# Crystals of space group P3m1 that contain molybdenum and their density, mean nearest-neighbour distance and formation energy

We use GPAW with PBEsol to calculate the density, mean nearest-neighbour distance and formation energy of 7 crystals of space group P3m1 that contain molybdenum. The table shows the results.

| crystal | density (g/cm³) | mean nearest-neighbour distance (Å) | formation energy (eV/atom) |
|---|---|---|---|
| Ru3Mo2 | 11.65 | 2.667 | 0.08 |
| TaNbMo | 12.24 | 2.754 | -0.09 |
| NbWMo2Si2C2 | 9.01 | 2.286 | -0.19 |
| Al2WMoN4 | 7.31 | 1.903 | -0.69 |
| Hf3Al2MoN2 | 9.99 | 2.347 | -0.95 |
| Zr3Al2MoN2 | 6.16 | 2.361 | -0.98 |
| Ti3Al2MoN2 | 5.18 | 2.245 | -1.05 |

Of all the crystals here, TaNbMo shows the largest mean nearest-neighbour distance, at 2.754 Å, while Al2WMoN4 shows the smallest mean nearest-neighbour distance, at 1.903 Å. Crystals with a larger mean nearest-neighbour distance tend to have a higher density as well. The trend breaks for Zr3Al2MoN2 and NbWMo2Si2C2. Although the mean nearest-neighbour distance of Zr3Al2MoN2 is larger (2.361 Å, compared with 2.286 Å for NbWMo2Si2C2), the density of Zr3Al2MoN2 is lower (6.16 g/cm³, compared with 9.01 g/cm³). Along Ti3Al2MoN2 2.245 Å, Zr3Al2MoN2 2.361 Å, Hf3Al2MoN2 2.347 Å, where each step swaps one element for the next member of its group, the mean nearest-neighbour distance shows no consistent trend. With a mean nearest-neighbour distance of 2.347 Å for Hf3Al2MoN2 and 2.361 Å for Zr3Al2MoN2, the two crystals are almost equal in this respect, yet the density is 9.99 g/cm³ for Hf3Al2MoN2 and 6.16 g/cm³ for Zr3Al2MoN2.